The table covers 6 gallium-doped crystals. For each one it lists the gap between filled and empty levels and maximum atomic spin moment, as calculated in the unnamed plane-wave code with HSE06. The structures used here had already been relaxed with another method, PBEsol.

```
crystal    crystal structure                      defect  gap between filled and empty levels (eV)  max. spin moment of an atom (μB)
ZrO2                P4_2/nmc  Ga-doped, cell of 24 atoms                                       0.0                               0.2
SiO2                  C222_1  Ga-doped, cell of 36 atoms                                       0.3                               0.3
Sn3N4                   P31c  Ga-doped, cell of 28 atoms                                       0.0                               0.3
ScInSi2O7                 C2  Ga-doped, cell of 33 atoms                                       1.5                               0.4
La2Ti2O7              Cmc2_1  Ga-doped, cell of 44 atoms                                       1.2                               0.6
SrTiGeO5              P2_1/c  Ga-doped, cell of 32 atoms                                       0.5                               0.6
```

As a rule, the crystals with a larger gap between filled and empty levels also have a larger maximum atomic spin moment, though the rule is not strict. The tendency does not hold everywhere. Take Ga-doped ScInSi2O7 and Ga-doped SrTiGeO5: Ga-doped ScInSi2O7 has the larger gap between filled and empty levels, 1.5 eV against 0.5 eV, but its maximum atomic spin moment of 0.4 μB is smaller than the 0.6 μB of Ga-doped SrTiGeO5.